# Calculated mean nearest-neighbour distance and net spin moment per atom, crystals of three elements

We calculate mean nearest-neighbour distance and net spin moment per atom for 9 crystals of three elements with r2SCAN, running GPAW, and list the results below.

| crystal | mean nearest-neighbour distance (Å) | net moment per atom (μB) |
|---|---|---|
| K2MnF4 (I4/mmm) | 2.225 | 0.000 |
| TiCu3O4 (P2/m) | 1.873 | 0.125 |
| TiTaO4 (P-42_1m) | 1.972 | 0.167 |
| CrPbO3 (cubic perovskite) | 2.086 | 0.400 |
| TiCoO3 (R-3) | 1.910 | 0.600 |
| MgCr2S4 (spinel) | 2.424 | 0.857 |
| Cr2SbTe (P-6m2) | 2.800 | 1.753 |
| Fe8Ni3Pt (P-3m1) | 2.522 | 2.169 |
| Fe6NiPt (P-6m2) | 2.543 | 2.352 |

We see a general tendency for a larger mean nearest-neighbour distance to go with a larger net spin moment per atom. Compare K2MnF4 with TiCoO3: the mean nearest-neighbour distance of K2MnF4 is larger (2.225 Å against 1.910 Å), and still its net spin moment per atom is smaller, at 0.000 μB against 0.600 μB. The mean nearest-neighbour distance is largest for Cr2SbTe (2.800 Å) and smallest for TiCu3O4 (1.873 Å).